Scope: 9 crystals that contain sodium. Quantities: band gap, density and mean nearest-neighbour distance. Method: WC, run in SIESTA.

```
crystal      structure  band gap (eV)  density (g/cm³)  mean nearest-neighbour distance (Å)
NaSn3       Cu3Au type          0.000            6.006                                3.334
NaLi7            Im-3m          0.000            0.663                                3.075
Na4SeS          P4/mmm          2.205            2.260                                2.875
NaNbO2        P6_3/mmc          1.380            5.526                                2.202
NaBi3       Cu3Au type          0.000            8.980                                3.489
Na2TaNbO6          R-3          2.159            5.790                                2.068
Na4MgAu           I422          0.000            3.126                                3.061
NaGa2AgTe4         I-4          0.709            5.019                                2.705
NaLaHf2O6        I-42m          3.891            7.738                                2.161
```

Crystals with a larger band gap mostly have a smaller mean nearest-neighbour distance. The tendency does not hold for Na4SeS and NaNbO2. Although Na4SeS has the larger band gap, 2.205 eV against 1.380 eV, its mean nearest-neighbour distance of 2.875 Å is larger than the 2.202 Å of NaNbO2. Of all entries, NaBi3 has the largest mean nearest-neighbour distance (3.489 Å). The smallest belongs to Na2TaNbO6 (2.068 Å).

As a rule, WC band gaps fall short of measured band gaps.